## Maximum atomic spin moments of crystals of three elements

Below are 8 crystals of three elements with their maximum atomic spin moments. We computed them with LDA, using Quantum ESPRESSO 7.5. All crystal structures had been relaxed with r2SCAN before these calculations. The mean atomic mass was not computed. It is taken from each formula.

```
crystal            max. spin moment of an atom (μB)  mean atomic mass (u)
FeCO3 (R-3c)                                    3.4                 23.17
Ti3VO8 (Cmmm)                                   0.7                 26.88
CrAsO4 (Cmcm)                                   2.3                 31.82
Cr2CoO4 (spinel)                                2.3                 32.42
Cs2CoF6 (Fm-3m)                                 3.1                 48.75
MnCo2Sn (Heusler)                               3.1                 72.88
Fe6NiPt (P-6m2)                                 2.7                 73.61
FePdTe2 (P-3m1)                                 2.6                104.37
```

We see no clear link between the mean atomic mass and the maximum atomic spin moment here. Of all crystals here, FeCO3 has the largest maximum atomic spin moment (3.4 μB) and Ti3VO8 the smallest maximum atomic spin moment (0.7 μB).